**Point defects in crystals that contain silicon, with calculated substitution energy and density of states near the Fermi level**

Calculations with PBEsol in SIESTA gave the substitution energy and density of states near the Fermi level shown here. The table contains 19 point defects in crystals that contain silicon.

| crystal | crystal structure | defect | substitution energy (eV) | DOS within 0.4 eV of the Fermi level (states/eV per atom) |
|---|---|---|---|---|
| Si4GeC3 | P-43m | H-doped, cell of 32 atoms | −1.308 | 0.07 |
| Y3Si2I | P-3m1 | Sb-doped, cell of 24 atoms | −1.021 | 0.28 |
| CaNi4Si2Pb | P-6m2 | Pt-doped, cell of 32 atoms | −0.486 | 0.58 |
| CaSi | Cmcm | Y-doped, cell of 32 atoms | −0.443 | 0.45 |
| NiPtSi | Imm2 | Pd-doped, +3% biaxial strain in the (110) plane, cell of 24 atoms | −0.290 | 0.42 |
| Pd2Si | I4/mmm | Pt-doped, +1.5% biaxial strain in the (001) plane, cell of 24 atoms | −0.202 | 0.41 |
| MoSiGe | I4mm | Nb-doped, cell of 27 atoms | −0.141 | 0.22 |
| Si4Ge5Sn | R3m | Al-doped, cell of 30 atoms | 0.187 | 0.10 |
| SiC | Pmm2 | S-doped, cell of 48 atoms | 0.602 | 0.16 |
| CoNi3Si4 | Pm | Ge-doped, cell of 32 atoms | 0.690 | 0.29 |
| WMoSi4 | P2_1/m | Ge-doped, cell of 24 atoms | 0.783 | 0.12 |
| LaAu2Si2 | I4/mmm | Sb-doped, −1% biaxial strain in the (001) plane, cell of 25 atoms | 0.861 | 0.25 |
| Si2GeSn | P3m1 | Bi-doped, cell of 36 atoms | 0.933 | 0.14 |
| PdPtSi | I-4m2 | Au-doped, +3% biaxial strain in the (001) plane, cell of 24 atoms | 1.148 | 0.37 |
| Co3PdSi3Ge | R3 | Sb-doped, cell of 32 atoms | 1.692 | 0.41 |
| BaSrSi4 | P2/m | Rb-doped, cell of 24 atoms | 1.708 | 0.28 |
| SrPtSi | P2_13 | K-doped, cell of 24 atoms | 1.778 | 0.27 |
| NiSi2 | fluorite | Sc-doped, cell of 24 atoms | 2.292 | 0.34 |
| Pt2Si | I4/mmm | Bi-doped, cell of 24 atoms | 3.728 | 0.25 |

Bi-doped Pt2Si has the highest substitution energy, with 3.728 eV. H-doped Si4GeC3 has the lowest, with −1.308 eV. The substitution energy varies without a clear pattern when the crystals are compared by density of states near the Fermi level. The 4 crystals that contain platinum have a mean substitution energy of 1.591 eV. The other crystals have a mean of 0.410 eV. The pure elements serve as the source and sink of exchanged atoms. All defects are neutral.